For 12 crystals that contain indium, we calculated the band gap and effective electron mass with LDA, using VASP 6.6.1, and gathered the results in the table. The crystal structures were relaxed beforehand with PBE+D3(BJ), a different method from the one used for these values. The mean atomic mass is not a calculated result. It follows directly from each crystal's formula.

| crystal | structure | band gap (eV) | electron mass (mₑ) | mean atomic mass (u) |
|---|---|---|---|---|
| In2SeS | P-6m2 | 0.333 | 0.075 | 85.2 |
| In2SeS | P-3m1 | 0.342 | 0.074 | 85.2 |
| GaInSeS | P-6m2 | 0.401 | 0.099 | 73.9 |
| In2Se2S | Cm | 0.439 | 0.283 | 83.9 |
| AlGaIn2TeSe3 | Cm | 0.462 | 0.095 | 86.4 |
| InSe | C2/m | 0.472 | 0.214 | 96.9 |
| InS | P6_3mc | 0.541 | 0.111 | 73.4 |
| AlGa9In2Se12 | P31m | 0.619 | 0.094 | 76.3 |
| Al2Ga9InSe12 | P31m | 0.774 | 0.105 | 72.7 |
| ScInSe3 | P3m1 | 0.829 | 0.160 | 79.3 |
| In2NCl | Pmn2_1 | 1.021 | 0.329 | 69.8 |
| InBrO | Pmmn | 1.859 | 0.239 | 70.2 |

Crystals with a larger band gap tend to have a lower mean atomic mass, though not in every case. The trend does not hold for InSe and GaInSeS. With 0.472 eV against 0.401 eV, InSe is the one whose band gap is larger, but its mean atomic mass is higher (96.9 u against 73.9 u). ScInSe3 and InS break the pattern too: ScInSe3 has the larger band gap (0.829 eV against 0.541 eV), yet its mean atomic mass is higher than that of InS (79.3 u against 73.4 u). No crystal in the table exceeds the band gap of InBrO, at 1.859 eV, and none falls below that of In2SeS (P-6m2), at 0.333 eV.